The longitudinal speeds of sound of 8 crystals of three elements were calculated with PET-OMat-S+D3(BJ) in UPET 0.3.1, and the results are collected in the following table. The mean atomic mass is included for reference. It is derived from the formula rather than from the calculations.

| crystal | structure | longitudinal speed of sound (km/s) | mean atomic mass (u) |
|---|---|---|---|
| TiSiC2 | P6_3mc | 8.978 | 24.99 |
| WMoSi4 | P2 | 7.133 | 65.36 |
| NbRuP | half-Heusler | 6.338 | 74.98 |
| B6Sb5P | P31m | 6.311 | 58.72 |
| Ga2AsP | P-4m2 | 5.315 | 61.34 |
| NbRuBi | half-Heusler | 4.516 | 134.32 |
| GaInS3 | Cc | 3.775 | 56.14 |
| LiAgCl2 | R3m | 3.124 | 46.43 |

A comparison of the mean atomic mass and longitudinal speed of sound columns reveals no consistent trend. Among these crystals, TiSiC2 has the highest longitudinal speed of sound (8.978 km/s) and LiAgCl2 the lowest longitudinal speed of sound (3.124 km/s).